The table that follows gathers 11 crystals that contain vanadium together with their density and volume per atom. The values are not measured but calculated, with PBE as implemented in Quantum ESPRESSO. Note that only the mean atomic mass is not calculated here: it is determined by the formula.

| crystal | density (g/cm³) | volume per atom (Å³) | mean atomic mass (u) |
|---|---|---|---|
| VO2 (Pnma) | 4.185 | 10.970 | 28 |
| NbV3O8 (Cmmm) | 4.923 | 10.505 | 31 |
| VO (I4/mmm) | 5.711 | 9.732 | 33 |
| VO (R-3m) | 5.759 | 9.651 | 33 |
| V3B2 (P4/mbm) | 5.866 | 9.877 | 35 |
| Sr2ScVO6 (I4/m) | 4.908 | 12.422 | 37 |
| HfTiV2O8 (Cmm2) | 5.772 | 10.937 | 38 |
| V3Rh (Pm-3n) | 7.806 | 13.600 | 64 |
| Ti2VW3N6 (Imm2) | 11.074 | 9.775 | 65 |
| V6BiSb (P-6m2) | 8.280 | 15.954 | 80 |
| HfTiV2Se8 (Cmm2) | 5.797 | 22.917 | 80 |

Looking down the table, I see that the crystals with a higher mean atomic mass mostly show a higher density too. A counterexample: Sr2ScVO6 (mean atomic mass 37 u, density 4.908 g/cm³) and VO (R-3m) (mean atomic mass 33 u, density 5.759 g/cm³). The mean atomic mass of Sr2ScVO6 is higher, yet its density is lower. Comparing Sr2ScVO6 with VO (R-3m), the heavier atoms of Sr2ScVO6 are outweighed by the larger space they fill. With a volume per atom of 12.422 Å³ against 9.651 Å³, Sr2ScVO6 ends up as the less dense crystal. A further exception concerns HfTiV2O8 and V3B2: HfTiV2O8 has the higher mean atomic mass (38 u against 35 u), yet its density of 5.772 g/cm³ is lower than the 5.866 g/cm³ of V3B2.